For 12 crystals of three elements, the band gaps given below were calculated with AK13 using VASP. All structures were taken after a relaxation with HSE06. The formula alone fixes the mean atomic mass, so this column is not a calculated result.

<table>
<tr><th>crystal</th><th>structure</th><th>mean atomic mass (u)</th><th>band gap (eV)</th></tr>
<tr><td>HgPbSe2</td><td>P-4m2</td><td>141.4</td><td>0.97</td></tr>
<tr><td>W2SO5</td><td>P4mm</td><td>60.0</td><td>1.16</td></tr>
<tr><td>AlBiO3</td><td>Cm</td><td>56.8</td><td>3.38</td></tr>
<tr><td>SrWO4</td><td>I4_1/a</td><td>55.9</td><td>5.02</td></tr>
<tr><td>MgSiO3</td><td>R-3</td><td>20.1</td><td>8.06</td></tr>
<tr><td>CaPb2O5</td><td>C2/c</td><td>66.8</td><td>1.17</td></tr>
<tr><td>Sr3SiO</td><td>Imma</td><td>61.4</td><td>0.98</td></tr>
<tr><td>Cd2SnO4</td><td>Pbam</td><td>58.2</td><td>1.73</td></tr>
<tr><td>ScVO4</td><td>I4_1/amd</td><td>26.6</td><td>3.16</td></tr>
<tr><td>CaSn2O5</td><td>C2/c</td><td>44.7</td><td>2.89</td></tr>
<tr><td>ZnGeO3</td><td>R-3</td><td>37.2</td><td>3.52</td></tr>
<tr><td>SrTiO3</td><td>I4/mcm</td><td>36.7</td><td>2.36</td></tr>
</table>

- Comparing any two crystals, the one with the higher mean atomic mass usually has the smaller band gap.
- For AlBiO3 and SrTiO3, the mean atomic mass is 56.8 u and 36.7 u, and the band gap is 3.38 eV and 2.36 eV. Here the crystal with the higher mean atomic mass has the larger band gap, against the tendency.
- MgSiO3 has the largest band gap in the table, 8.06 eV, and HgPbSe2 the smallest, 0.97 eV.